This brief covers 10 crystals of space group Cmmm that contain oxygen. The lattice parameter a and band gap in the table come from my PW91 calculations in VASP 6.6.1. I took the mean atomic mass from the formula, not from the calculations.

| crystal | a (Å) | band gap (eV) | mean atomic mass (u) |
|---|---|---|---|
| W2MoO9 | 7.4632 | 0.275 | 50.64 |
| Re2MoO9 | 7.4027 | 0.000 | 51.03 |
| MoTe2O9 | 7.3180 | 0.237 | 41.26 |
| Cr2MoO9 | 7.0245 | 0.000 | 28.66 |
| GeSnO4 | 6.5400 | 0.608 | 42.56 |
| MoS2O9 | 6.5373 | 0.000 | 25.34 |
| ZrSiO4 | 6.4096 | 1.406 | 30.55 |
| SnSiO4 | 6.3235 | 1.834 | 35.13 |
| TiSiO4 | 6.2908 | 1.061 | 23.32 |
| SiGeO4 | 6.1335 | 2.588 | 27.45 |

Where the lattice parameter a is larger, the mean atomic mass is usually higher too. Cr2MoO9 and SnSiO4 do not fit the tendency. With 7.0245 Å against 6.3235 Å, Cr2MoO9 has the larger lattice parameter a, while its mean atomic mass of 28.66 u is lower than the 35.13 u of SnSiO4.

Calculated with PW91, band gaps tend to come out smaller than measured.